This table gives calculated values of the maximum gap near the Fermi level and outward shift of the neighbours for 8 point defects in crystals that contain bismuth, obtained with r2SCAN in the unnamed code.

```
crystal     crystal structure                                             defect  max. gap near the Fermi level (eV)  mean outward shift of neighbours (Å)
NaTi2BiO6                  R3         Ti vacancy (6-fold site), cell of 29 atoms                               0.949                                  0.28
MoBiF6                    R-3                Mo-on-Bi antisite, cell of 32 atoms                               2.042                                 -0.19
Bi4Sb2Te9                   –         Bi-on-Sb antisite, sheet, cell of 30 atoms                               1.059                                  0.05
Bi3SbTe5Se                  –  Te vacancy (site 5 of 5), sheet, cell of 19 atoms                               0.585                                 -0.10
BiFeO3                    R3c                Bi-on-Fe antisite, cell of 30 atoms                               0.892                                  0.24
LaBi2ClO4              P4/mmm                La-on-Bi antisite, cell of 32 atoms                               2.229                                  0.06
KBiS2                    R-3m                       Bi vacancy, cell of 27 atoms                               1.992                                  0.18
SiBiTe3                     –         Si-on-Bi antisite, sheet, cell of 30 atoms                               0.856                                 -0.26
```

Here the maximum gap near the Fermi level and the outward shift of the neighbours do not vary together in any recognizable way.